A table of formation energy, bulk modulus, mean nearest-neighbour distance and Young's modulus for crystals of space group P2_1/m that contain silicon

Below are the formation energy, bulk modulus, mean nearest-neighbour distance and Young's modulus of 12 crystals of space group P2_1/m that contain silicon, obtained from PET-OMat-S calculations in UPET.

| crystal | formation energy (eV/atom) | bulk modulus (GPa) | mean nearest-neighbour distance (Å) | Young's modulus (GPa) |
|---|---|---|---|---|
| HfTiCo2Si2 | -0.8326 | 174.52 | 2.418 | 238.95 |
| ZrHfSiGe | -0.7975 | 130.23 | 2.638 | 182.08 |
| TiNbCo2Si2 | -0.7668 | 190.17 | 2.391 | 256.57 |
| TiTaCo2Si2 | -0.7644 | 197.11 | 2.392 | 269.17 |
| NiPt3Si4 | -0.6084 | 170.68 | 2.382 | 167.31 |
| PdPtSi2 | -0.6055 | 157.12 | 2.439 | 170.71 |
| HfNbSiGe | -0.5862 | 148.16 | 2.591 | 185.78 |
| TiPdSi2 | -0.4887 | 138.01 | 2.436 | 112.88 |
| NiIrSiGe | -0.4541 | 165.68 | 2.378 | 177.05 |
| VPt2Si | -0.4426 | 139.83 | 2.463 | 113.61 |
| Si3P2N2 | -0.3841 | 99.41 | 1.893 | 156.63 |
| Ni3Si2Ge | -0.3589 | 156.78 | 2.359 | 148.60 |

Among these crystals, the formation energy is highest for Ni3Si2Ge (-0.3589 eV/atom) and lowest for HfTiCo2Si2 (-0.8326 eV/atom). Crystals with a higher Young's modulus tend to have a lower formation energy. The trend does not hold for Si3P2N2 relative to TiPdSi2. The Young's modulus is higher for Si3P2N2 (156.63 GPa) than for TiPdSi2 (112.88 GPa), while the formation energy is higher for Si3P2N2 (-0.3841 eV/atom) than for TiPdSi2 (-0.4887 eV/atom). Comparing TiTaCo2Si2 with HfTiCo2Si2 gives a further deviation, since TiTaCo2Si2 combines the higher Young's modulus (269.17 GPa, against 238.95 GPa for HfTiCo2Si2) with the higher formation energy (-0.7644 eV/atom, against -0.8326 eV/atom). Crystals that contain cobalt, 3 in number, average -0.7879 eV/atom in formation energy, while the remainder average -0.5251 eV/atom.